Maximum shift of a host atom and defect formation energy for a set of point defects in crystals that contain aluminium

Below are the maximum shift of a host atom and defect formation energy of 9 point defects in crystals that contain aluminium. All values come from PBEsol calculations run in VASP 6.6.1.

| crystal | crystal structure | defect | max. shift of a host atom (Å) | defect formation energy (eV) |
|---|---|---|---|---|
| Al2Ga4P3N3 | P3m1 | N vacancy (site 1 of 3), cell of 35 atoms | 0.8 | 2.0 |
| GaAl3As4 | R3m | Al vacancy (site 3 of 3), −2% biaxial strain in the (0001) plane, cell of 31 atoms | 0.3 | 3.6 |
| InAlSb2 | P-4m2 | Sb-on-Al antisite, cell of 32 atoms | 0.3 | 1.6 |
| AlNi6Bi | P4/mmm | Bi vacancy, cell of 31 atoms | 0.2 | 2.3 |
| InAlN2 | P3m1 | Cu interstitial, cell of 37 atoms | 0.2 | 3.6 |
| AlGaSbP | Pmm2 | Cu interstitial, cell of 33 atoms | 0.1 | 1.4 |
| TaNbAl12Mo2 | Pmmm | Al vacancy (site 1 of 6), cell of 31 atoms | 0.1 | 0.5 |
| TiNbAl5Cu | P4/mmm | Al-on-Ti antisite, cell of 32 atoms | 0.1 | 0.6 |
| Al2CoRu | P4/mmm | Ru-on-Co antisite, cell of 32 atoms | 0.0 | 0.0 |

Broadly speaking, the crystals whose defect formation energy is higher are also the ones whose maximum shift of a host atom is larger. One exception is the Cu interstitial in InAlN2 compared with the N vacancy in Al2Ga4P3N3: the Cu interstitial in InAlN2 has the higher defect formation energy of the two (3.6 eV against 2.0 eV), yet its maximum shift of a host atom is smaller (0.2 Å against 0.8 Å). These are neutral defects, and the energies refer to exchange of atoms with the pure elements.